### Films with (001) faces that contain oxygen: ionisation energy, band gap and mean nearest-neighbour distance

The table below has 10 films with (001) faces that contain oxygen in it. The columns are ionisation energy, band gap and mean nearest-neighbour distance. None of it is measured. It all comes from HSE06 runs in the unnamed code.

```
crystal        crystal structure    film  ionisation energy (eV)  band gap (eV)  mean nearest-neighbour distance (Å)
BaMoO4(001)               I4_1/a  12.6 Å                     8.0            5.6                                1.921
ScVO4(001)                I4_1/a   5.3 Å                     9.0            4.7                                1.759
NbGaO4(001)                 P2/c   7.4 Å                     7.8            4.3                                1.879
ZnMoO4(001)                 P2/c   7.3 Å                     8.6            3.8                                1.798
Li2O(001)                   Pnma   8.7 Å                     4.7            3.8                                1.877
ZnGeO3(001)                 Pnma  10.0 Å                     8.1            3.1                                1.894
Ag2SeO4(001)                Fddd   6.3 Å                     7.9            3.1                                1.855
Nb2Cu3O8(001)                P-1  11.5 Å                     8.7            3.0                                1.874
Bi2SO2(001)                 Pnnm   5.7 Å                     5.4            1.0                                2.234
Sr3SiO(001)                 Pnma  10.6 Å                     2.0            0.5                                2.632
```

The mean nearest-neighbour distance and the ionisation energy mostly pull in opposite directions. The crystals with the larger mean nearest-neighbour distance tend to have the lower ionisation energy. But look at BaMoO4(001) and Li2O(001). BaMoO4(001) has the larger mean nearest-neighbour distance, 1.921 Å against 1.877 Å. Yet its ionisation energy is higher: 8.0 eV against 4.7 eV. Here's another one. ZnGeO3(001) has the larger mean nearest-neighbour distance, 1.894 Å against 1.855 Å for Ag2SeO4(001). But its ionisation energy is higher: 8.1 eV against 7.9 eV. Which crystal has the largest mean nearest-neighbour distance? That's Sr3SiO(001), at 2.632 Å. The smallest belongs to ScVO4(001), at 1.759 Å. The mean nearest-neighbour distance of Li2O(001) is 1.877 Å. For Ag2SeO4(001) it's 1.855 Å. Almost the same. But the ionisation energy is 4.7 eV for one and 7.9 eV for the other.